**Summary of volume per atom, elastic constant C44 and density for crystals of space group P6/mmm**

The table below gives the calculated volume per atom, elastic constant C44 and density of 9 crystals of space group P6/mmm, obtained with PET-OMat-S in UPET.

| crystal | volume per atom (Å³) | C44 (GPa) | density (g/cm³) |
|---|---|---|---|
| TmCo3Ag2 | 16.12 | 43 | 9.6 |
| Li2Zn | 15.25 | 12 | 2.9 |
| PrNi2Si3 | 14.88 | 60 | 6.4 |
| BaZrNi10 | 13.82 | 61 | 8.2 |
| SrZrNi10 | 13.47 | 68 | 7.9 |
| LuCo5 | 13.36 | 51 | 9.7 |
| CaZrNi10 | 13.14 | 73 | 7.6 |
| TiFe6Si6 | 12.05 | 114 | 5.8 |
| Mg2MoB6 | 9.26 | 89 | 4.2 |

On the whole, the volume per atom is smaller where the elastic constant C44 is higher. Compare BaZrNi10 and LuCo5: 61 GPa against 51 GPa for the elastic constant C44, but 13.82 Å³ against 13.36 Å³ for the volume per atom, so the volume per atom of BaZrNi10 is larger despite its higher elastic constant C44. Of these crystals, TiFe6Si6 has the highest elastic constant C44, at 114 GPa, whilst Li2Zn has the lowest elastic constant C44, at 12 GPa.